# Table of densities of states near the Fermi level for crystals that contain manganese

Below are 14 crystals that contain manganese. We calculated their densities of states near the Fermi level with PBE, using GPAW 26.7.0. Before these calculations, the structures were relaxed with a different method, LDA. The mean atomic mass is taken from the formula. It is not a result of the calculations.

\begin{tabular}{lrr}
\hline
crystal & DOS within 0.2 eV of the Fermi level (states/eV per atom) & mean atomic mass (u) \\
\hline
Ta2MnFe (P4/mmm) & 0.6 & 118.17 \\
MnGaPt (P6\_3/mmc) & 0.5 & 106.58 \\
MnAu3B2C2 (P-6m2) & 0.5 & 86.44 \\
Mn3Mo3Sn2 (Pm) & 0.8 & 86.26 \\
MnSiSb2 (P3m1) & 0.5 & 81.64 \\
Mn2Co4GeSb (R-3m) & 0.4 & 67.50 \\
MnGa (P4/mmm) & 0.4 & 62.33 \\
MnFeCo6 (P4/mmm) & 1.5 & 58.05 \\
Mn2FeAuO4 (Pmmm) & 0.8 & 53.34 \\
MnPd3B2C2 (P-6m2) & 0.3 & 52.48 \\
TiMn2AuO4 (Pmmm) & 0.2 & 52.34 \\
MnRu3B2C2 (P-6m2) & 0.7 & 50.47 \\
Mn4N (P-43m) & 1.2 & 46.75 \\
Mn3FeSi4 (R3) & 1.0 & 41.62 \\
\hline
\end{tabular}

TiMn2AuO4 has the lowest density of states near the Fermi level of all entries. MnFeCo6 has the highest density of states near the Fermi level. The mean atomic mass does not tell you much about the density of states near the Fermi level here. We see no clear trend. 4 crystals in the table contain iron. Their mean density of states near the Fermi level is 1.0 states/eV per atom. For the others, the mean is 0.6 states/eV per atom. For Mn2FeAuO4 and TiMn2AuO4, the mean atomic mass is close: 53.34 u versus 52.34 u. The density of states near the Fermi level is not close: 0.8 states/eV per atom versus 0.2 states/eV per atom.